**Calculated density, band gap, mean nearest-neighbour distance and effective electron mass of crystals of space group Cm that contain sulfur**

Calculations with PBE in VASP gave the density, band gap, mean nearest-neighbour distance and effective electron mass of 7 crystals of space group Cm that contain sulfur. The table shows the results.

\begin{tabular}{lrrrr}
\hline
crystal & density (g/cm³) & band gap (eV) & mean nearest-neighbour distance (Å) & electron mass (mₑ) \\
\hline
Hf4SN4O & 6.572 & 3.03 & 2.0491 & 1.148 \\
Cd5PbS6 & 4.820 & 1.03 & 2.5840 & 0.303 \\
ZnCd5S6 & 4.537 & 1.12 & 2.4797 & 0.125 \\
CsCuH4SO5 & 3.180 & 2.43 & 1.4495 & 1.061 \\
Mg6Te3Se2S & 3.346 & 1.83 & 2.6151 & 0.206 \\
Cd12Te2Se9S & 5.326 & 0.51 & 2.6757 & 0.057 \\
CsRbAu6S4 & 6.898 & 1.44 & 2.5229 & 0.365 \\
\hline
\end{tabular}

Of all crystals here, Cd12Te2Se9S has the largest mean nearest-neighbour distance, with 2.6757 Å. At the other end is CsCuH4SO5, with 1.4495 Å. The effective electron mass and the mean nearest-neighbour distance tend to move in opposite directions. A larger effective electron mass usually goes with a smaller mean nearest-neighbour distance. Cd5PbS6 and ZnCd5S6 break the pattern. The effective electron mass is 0.303 mₑ for Cd5PbS6 and 0.125 mₑ for ZnCd5S6. The mean nearest-neighbour distance is 2.5840 Å for Cd5PbS6 and 2.4797 Å for ZnCd5S6, so that of Cd5PbS6 is larger.